Results for crystals that contain zirconium: formation energy, volume per atom, density of states near the Fermi level and density

We calculated the formation energy, volume per atom, density of states near the Fermi level and density of 6 crystals that contain zirconium with vdW-DF-cx, using VASP. The values are collected below.

```
crystal    structure  formation energy (eV/atom)  volume per atom (Å³)  DOS within 0.2 eV of the Fermi level (states/eV per atom)  density (g/cm³)
Zr2Hf2CN3       R-3m                       −1.78                11.907                                                       0.29           10.345
Zr2WSi2       P4/mbm                       −0.78                16.801                                                       0.34            8.351
Zr2Ti2CN3       R-3m                       −1.69                10.887                                                       0.34            6.334
Zr2Nb2CN3       R-3m                       −1.38                11.437                                                       0.36            7.664
Zr2HfNbN4      P-6m2                       −1.80                11.395                                                       0.36            9.288
Zr2TaSi2      P4/mbm                       −0.88                17.369                                                       0.41            8.022
```

There is a general tendency for the formation energy to be higher in crystals where the volume per atom is larger. The tendency does not hold for Zr2Hf2CN3 and Zr2Ti2CN3. With a volume per atom of 11.907 Å³ against 10.887 Å³, Zr2Hf2CN3 still has a formation energy of −1.78 eV/atom, which is lower than the −1.69 eV/atom of Zr2Ti2CN3. Calculations of this kind do not show whether all of these crystals can be made. Some exist only on paper.